Table of gap between filled and empty levels and maximum atomic spin moment for point defects in crystals that contain fluorine

The table lists the gap between filled and empty levels and maximum atomic spin moment of 12 point defects in crystals that contain fluorine, calculated with PBE in Quantum ESPRESSO 7.5.

```
crystal     crystal structure                                                               defect  gap between filled and empty levels (eV)  max. spin moment of an atom (μB)
KBiF6                    Ia-3                                          K vacancy, cell of 31 atoms                                       0.0                              0.07
CsCdF3       cubic perovskite                                         Cd vacancy, cell of 34 atoms                                       0.0                              0.11
BaF2                 fluorite                                                               25% Cs                                       0.0                              0.12
CaAlF5                   C2/c                                           Pb-doped, cell of 28 atoms                                       0.1                              0.17
Pt3PO4F3                   R3                                                                25% N                                       0.0                              0.17
CaSnF6                    R-3                                           Sb-doped, cell of 32 atoms                                       0.1                              0.17
LiF                    I4/mmm  Hg-doped, +0.5% biaxial strain in the (001) plane, cell of 32 atoms                                       0.2                              0.22
CsBe2BO3F2                R32                                         Be vacancy, cell of 35 atoms                                       0.1                              0.29
Ca3PbF8                  Cmmm                                            S-doped, cell of 24 atoms                                       0.4                              0.43
BaIF                   P4/nmm                                           Te-doped, cell of 24 atoms                                       0.2                              0.62
YF3                      Pnma                                                             12.5% Ti                                       0.7                              0.72
MnCoF4                   Cmm2                                            S-doped, cell of 24 atoms                                       0.3                              4.20
```

Crystals with a larger maximum atomic spin moment mostly have a larger gap between filled and empty levels as well. One exception is the Be vacancy in CsBe2BO3F2 against Hg-doped LiF: the Be vacancy in CsBe2BO3F2 has the larger maximum atomic spin moment (0.29 μB against 0.22 μB), yet its gap between filled and empty levels is smaller (0.1 eV against 0.2 eV). The maximum atomic spin moment is largest for S-doped MnCoF4, at 4.20 μB, and smallest for the K vacancy in KBiF6, at 0.07 μB.